## The ionisation energy and band gap of films that contain antimony

The table lists the ionisation energy and band gap of 9 films that contain antimony. All values were calculated with revPBE in GPAW. These calculations use structures that were relaxed with PBEsol.

```
crystal           crystal structure    film  ionisation energy (eV)  band gap (eV)
Al3SbAsP(010)                    Cm   4.1 Å                     5.3            1.9
Ga2InSbP2(11-20)               P3m1   4.1 Å                     5.1            1.7
In3SbP2(11-20)                 P3m1   4.3 Å                     5.0            1.7
Al6SbAs5(10-10)                P31m  18.3 Å                     5.1            1.3
Al2SbP(11-20)                  P3m1   8.2 Å                     5.0            1.3
AlGaSbP(11-20)                  R3m   8.2 Å                     4.9            0.9
Ga2SbAs(11-20)                  R3m   8.3 Å                     4.5            0.9
In3Sb2As(11-20)                P3m1   9.0 Å                     4.4            0.9
Na3Sb(10-11)               P6_3/mmc   8.3 Å                     2.7            0.4
```

The highest ionisation energy in the table is that of Al3SbAsP(010). The lowest is that of Na3Sb(10-11). The band gap and the ionisation energy tend to go together. A larger band gap mostly comes with a higher ionisation energy.

An exception appears with In3SbP2(11-20) and Al6SbAs5(10-10). Of the two, In3SbP2(11-20) has the larger band gap: 1.7 eV versus 1.3 eV. Its ionisation energy, however, is lower: 5.0 eV versus 5.1 eV. The mean ionisation energy is 5.1 eV for the 5 crystals that contain phosphorus. It is 4.2 eV for the others.